**Point defects in crystals that contain oxygen: gap between filled and empty levels and maximum atomic spin moment**

For 10 point defects in crystals that contain oxygen, I calculated the gap between filled and empty levels and maximum atomic spin moment with vdW-DF-cx, using SIESTA 5.4.2. The values are collected below. These values refer to structures relaxed beforehand with PBE.

```
crystal    crystal structure                                            defect  gap between filled and empty levels (eV)  max. spin moment of an atom (μB)
AlInO3                   R32                        Pb-doped, cell of 40 atoms                                     0.000                              0.21
AlGaO3                  C2/m                                          16.7% Pb                                     0.000                              0.22
Cd2SnO4                 Pbam                      Cd vacancy, cell of 27 atoms                                     0.000                              0.29
HfTiPb2O6               Pmm2                                           8.33% F                                     0.000                              0.41
NaLuO2              I4_1/amd                        Pb-doped, cell of 32 atoms                                     0.424                              0.43
Zn5CdO6                 Pmm2                        Cu-doped, cell of 24 atoms                                     0.000                              0.55
Hf2VAlO8                 I-4  V-on-Hf antisite (site 1 of 2), cell of 24 atoms                                     0.185                              0.82
Li4TiO4                 Cmcm                      Ti vacancy, cell of 35 atoms                                     0.119                              0.88
KAlMo2O8               P-3m1                      Mo vacancy, cell of 35 atoms                                     0.532                              0.88
BiFeO3                   R3c                        Mn-doped, cell of 30 atoms                                     0.134                              3.75
```

There is a general tendency for the gap between filled and empty levels to be larger in crystals whose maximum atomic spin moment is larger, with some departures. This does not hold for the Ti vacancy in Li4TiO4 and Pb-doped NaLuO2. Although the maximum atomic spin moment of the Ti vacancy in Li4TiO4 is larger (0.88 μB compared with 0.43 μB), its gap between filled and empty levels is smaller (0.119 eV compared with 0.424 eV).